Calculations with PET-MAD-S 1.6, run in UPET 0.3.1, provide the density, maximum zone-centre phonon frequency without LO shift, minimum optical phonon frequency and mean nearest-neighbour distance of the 11 crystals of space group P4_2/mnm that contain oxygen in the table below.

| crystal | density (g/cm³) | max. phonon at Γ, no LO shift (cm⁻¹) | min. optical phonon at Γ (cm⁻¹) | mean nearest-neighbour distance (Å) |
|---|---|---|---|---|
| CdO | 6.299 | 498.96 | 32 | 2.160 |
| ZrO2 | 5.303 | 774.03 | 105 | 2.105 |
| HfO2 | 9.301 | 799.28 | 100 | 2.083 |
| SnO2 | 6.904 | 758.69 | 116 | 2.059 |
| In2WO6 | 7.647 | 848.64 | 69 | 1.967 |
| WO2 | 10.866 | 741.61 | 145 | 1.963 |
| MgO | 2.706 | 616.30 | 109 | 1.953 |
| ZnO | 5.490 | 586.53 | 51 | 1.936 |
| GeO2 | 6.217 | 841.40 | 170 | 1.877 |
| SiO2 | 4.268 | 931.05 | 233 | 1.759 |
| BeO | 2.928 | 994.78 | 178 | 1.616 |

The smallest mean nearest-neighbour distance belongs to BeO (1.616 Å), the largest mean nearest-neighbour distance to CdO (2.160 Å). When we move to crystals whose mean nearest-neighbour distance is larger, the minimum optical phonon frequency mostly becomes lower. Compare SnO2 with ZnO: the mean nearest-neighbour distance is 2.059 Å for SnO2 and 1.936 Å for ZnO, while the minimum optical phonon frequency is 116 cm⁻¹ and 51 cm⁻¹. So the crystal with the larger mean nearest-neighbour distance here has the higher minimum optical phonon frequency. The series SiO2 1.759 Å, GeO2 1.877 Å, SnO2 2.059 Å replaces one element by heavier members of its group, and the mean nearest-neighbour distance rises at every step.